## Films that contain chlorine, calculated band gap and electron affinity

Listed are 10 films that contain chlorine with their band gap and electron affinity, as calculated with PBE+D3(BJ) in VASP. The calculations use structures relaxed with PBEsol.

```
crystal          crystal structure                   film  band gap (eV)  electron affinity (eV)
CsRbCl2(110)                P4/mmm                 10.1 Å          4.614                    1.15
KClO4(001)                    Pnma                 10.9 Å          5.593                    1.86
Cu5Cl3F2(110)                    –  9 Å, F at the surface          0.705                    4.05
CuCl(11-20)               wurtzite                  9.3 Å          1.345                    3.83
Cd2PCl(11-20)                 P3m1                  4.3 Å          1.980                    3.69
Rb2CdCl4(100)               I4/mmm                 13.0 Å          3.215                    2.98
Na3Ag2Cl5(010)                Immm                 11.0 Å          2.160                    2.98
Na2BrCl(110)                P4/mmm                 14.4 Å          4.654                    1.87
Mg2BrCl3(11-20)              P-6m2                 10.8 Å          3.019                    3.58
BaCl2(010)                    Pnma                  9.3 Å          5.079                    1.60
```

The band gap is largest for KClO4(001), at 5.593 eV, and smallest for Cu5Cl3F2(110), at 0.705 eV. In most cases, the band gap decreases as the electron affinity increases. KClO4(001) departs from this. Its electron affinity is larger than that of CsRbCl2(110) (1.86 eV against 1.15 eV), yet its band gap is larger (5.593 eV against 4.614 eV).